The minimum direct gap and electron affinity in the following table were computed in GPAW 26.7.0 with PBEsol+SOC, for 6 single layers. The structures used here come from an earlier relaxation with PBEsol, not with the method used for these values.

| crystal | minimum direct gap (eV) | electron affinity (eV) |
|---|---|---|
| AlBP2 | 1.8 | 3.7 |
| AlBAs2 | 1.6 | 3.7 |
| GaSBr | 1.5 | 4.9 |
| AlBSb2 | 0.9 | 4.2 |
| HfSnS4 | 0.9 | 6.3 |
| Ti2SeS3 | 0.4 | 5.9 |

For the 3 crystals that contain sulfur, the average electron affinity is 5.7 eV. For all the others it is 3.9 eV. Crystals with a larger electron affinity mostly have a smaller minimum direct gap. Compare GaSBr and AlBSb2: the electron affinity is larger for GaSBr (4.9 eV, against 4.2 eV), but the minimum direct gap is larger (1.5 eV, against 0.9 eV).